Shown below are 8 point defects in crystals that contain phosphorus with their outward shift of the neighbours and maximum shift of a host atom. All values were calculated with PET-OMat-S+D3(BJ) using UPET.

\begin{tabular}{lrrrr}
\hline
crystal & crystal structure & defect & mean outward shift of neighbours (Å) & max. shift of a host atom (Å) \\
\hline
Al5GaSb4P2 & Cm & Sb vacancy (site 2 of 4), cell of 35 atoms & -0.352 & 0.782 \\
Ga2AsP & P3m1 & P vacancy, cell of 35 atoms & -0.189 & 0.682 \\
GaIn6As5P2 & R3m & In vacancy (site 4 of 6), cell of 41 atoms & -0.311 & 0.627 \\
GaInAsP & P3m1 & In vacancy, cell of 35 atoms & -0.347 & 0.374 \\
GaInP2 & P3m1 & P-on-Ga antisite, cell of 36 atoms & -0.005 & 0.212 \\
Li4CdP2 & R-3m & Li vacancy (6-fold site), cell of 27 atoms & -0.064 & 0.198 \\
AlBPN & P-6m2 & B-on-P antisite, cell of 36 atoms & -0.151 & 0.152 \\
Al2AsP & P-4m2 & P-on-Al antisite, cell of 32 atoms & 0.031 & 0.058 \\
\hline
\end{tabular}

Of the crystals in the table, the Sb vacancy in Al5GaSb4P2 has the largest maximum shift of a host atom at 0.782 Å, and the P-on-Al antisite in Al2AsP has the smallest, at 0.058 Å. On the whole, the crystals whose outward shift of the neighbours is larger are those whose maximum shift of a host atom is smaller. The trend does not hold everywhere. Compared with the In vacancy in GaInAsP, the P vacancy in Ga2AsP has a larger outward shift of the neighbours (-0.189 Å against -0.347 Å), but its maximum shift of a host atom is larger (0.682 Å against 0.374 Å). Grouping the table shows a mean maximum shift of a host atom of 0.535 Å among the 5 crystals that contain gallium and of 0.136 Å among the remainder.